Young's modulus, density and minimum direct gap of crystals of space group I-42m

Below are 8 crystals of space group I-42m. For each, Young's modulus, density and minimum direct gap were computed with HSE06 in VASP 6.6.1.

| crystal | Young's modulus (GPa) | density (g/cm³) | minimum direct gap (eV) |
|---|---|---|---|
| Mg2AlAgSe4 | 49.4 | 4.062 | 2.925 |
| Ga2CdSiAs4 | 104.9 | 5.131 | 1.181 |
| AlCd2AgS4 | 54.8 | 4.326 | 2.540 |
| Al4CSN2 | 244.9 | 2.977 | 1.924 |
| AlCd2AgSe4 | 47.9 | 5.224 | 1.861 |
| AlCd2AgTe4 | 42.6 | 5.462 | 1.760 |
| Al4CN2O | 275.0 | 3.164 | 3.612 |
| Al4SeCN2 | 233.3 | 3.600 | 1.370 |

Density and Young's modulus run in opposite directions, as a rule. A higher density mostly comes with a lower Young's modulus. Ga2CdSiAs4 breaks the tendency. With 5.131 g/cm³, its density is higher than the 4.062 g/cm³ of Mg2AlAgSe4. Its Young's modulus of 104.9 GPa is higher than the 49.4 GPa of Mg2AlAgSe4. Going down a group gives AlCd2AgS4 54.8 GPa, AlCd2AgSe4 47.9 GPa, AlCd2AgTe4 42.6 GPa. The Young's modulus goes down every time.